Data on crystals that contain sulfur: density and density of states near the Fermi level

Each of the 12 crystals that contain sulfur below appears with its density and density of states near the Fermi level, computed with PBE+D3(BJ) in GPAW.

```
crystal    structure  density (g/cm³)  DOS within 0.2 eV of the Fermi level (states/eV per atom)
HfTaTe2S2       P2/m            8.043                                                        0.5
TaSnSe2S2       P2/m            6.342                                                        0.4
WSnSe2S2       P-6m2            7.021                                                        0.3
NbTeS          P-3m1            6.387                                                        0.6
Zr2TeSe2S       P3m1            5.628                                                        0.4
ReWS4          P-6m2            8.060                                                        0.6
WSnS4             Cm            5.953                                                        0.3
VTeS           P-3m1            5.763                                                        0.6
ReSeS         P6_3mc            9.260                                                        0.7
ZnCuS2         P-4m2            4.383                                                        0.6
ZrTaS4         P-6m2            5.518                                                        0.4
CuS             Pmmn            5.184                                                        0.6
```

- The density and the density of states near the Fermi level show no clear relation in this table.
- At 9.260 g/cm³, the density of ReSeS is the highest in the table, while ZnCuS2 has the lowest, 4.383 g/cm³.
- With almost equal density, 6.342 g/cm³ for TaSnSe2S2 and 6.387 g/cm³ for NbTeS, the two differ clearly in density of states near the Fermi level: 0.4 states/eV per atom against 0.6 states/eV per atom.

Not all of these crystals need to be makeable, and calculations of this kind do not settle the question. Some exist only on paper.